**Films with (110) faces: surface energy and mean nearest-neighbour distance**

The table lists surface energy and mean nearest-neighbour distance for 8 films with (110) faces, calculated with PET-OMat-S in UPET 0.3.1.

```
crystal	crystal structure	film	surface energy (J/m²)	mean nearest-neighbour distance (Å)
WMoN(110)	P2/m	9.9 Å	2.210	2.09
CoNiSi2(110)	Pmc2_1	11.0 Å	1.622	2.26
CoCu2(110)	C2/m	4.7 Å	1.957	2.38
CoRuSi2(110)	P4/mmm	8.2 Å	1.102	2.39
InP(110)	zinc blende	12.5 Å	0.582	2.56
CsRbPtCl6(110)	F-43m	3.7 Å	0.097	2.59
LiAg(110)	CsCl type	6.7 Å	0.614	2.70
Al(110)	fcc	12.8 Å	0.923	2.79
```

Al(110) has the largest mean nearest-neighbour distance in the table (2.79 Å), and WMoN(110) has the smallest mean nearest-neighbour distance (2.09 Å). Crystals with a larger mean nearest-neighbour distance tend to have a lower surface energy.

Not every pair fits. Although the mean nearest-neighbour distance of Al(110) is larger than that of InP(110) (2.79 Å, 2.56 Å), its surface energy, 0.923 J/m², is higher than the 0.582 J/m² of InP(110). CoCu2(110) and CoRuSi2(110) have nearly the same mean nearest-neighbour distance (2.38 Å and 2.39 Å) but clearly different surface energies (1.957 J/m² and 1.102 J/m²).